We calculate the formation energy, density and volume per atom of 9 crystals of two elements. We use PBEsol and run the calculations in VASP 6.6.1. The table below shows the results. The mean atomic mass is not a calculated result. It follows from the formula alone.

| crystal | structure | mean atomic mass (u) | formation energy (eV/atom) | density (g/cm³) | volume per atom (Å³) |
|---|---|---|---|---|---|
| MnS2 | Pa-3 | 39.7 | -0.607 | 4.920 | 13.4 |
| LiSe | P6_3/mmc | 43.0 | -0.889 | 3.804 | 18.8 |
| Zr3N4 | R-3m | 47.1 | -1.686 | 6.488 | 12.1 |
| Co2Cu | CdI2 type | 60.5 | 0.074 | 9.376 | 10.7 |
| Cu7Ir | P-6m2 | 79.6 | 0.296 | 10.171 | 13.0 |
| BiSb3 | R-3m | 143.6 | 0.005 | 7.617 | 31.3 |
| GaAu2 | P6_3/mmc | 154.6 | -0.100 | 15.373 | 16.7 |
| MnAu3 | Cmmm | 161.5 | 0.054 | 16.281 | 16.5 |
| InAu3 | Cmmm | 176.4 | 0.046 | 15.872 | 18.5 |

At the top of the formation energy scale stands Cu7Ir, with 0.296 eV/atom. At the bottom stands Zr3N4, with -1.686 eV/atom. As a rule, a higher formation energy comes with a higher density. The rule is a tendency, not a law. An exception is Co2Cu against GaAu2. Its formation energy is higher (0.074 eV/atom against -0.100 eV/atom), yet its density is lower (9.376 g/cm³ against 15.373 g/cm³). Cu7Ir and MnAu3 also break the trend. Cu7Ir has the higher formation energy, 0.296 eV/atom against 0.054 eV/atom. Yet its density is lower than that of MnAu3, 10.171 g/cm³ against 16.281 g/cm³.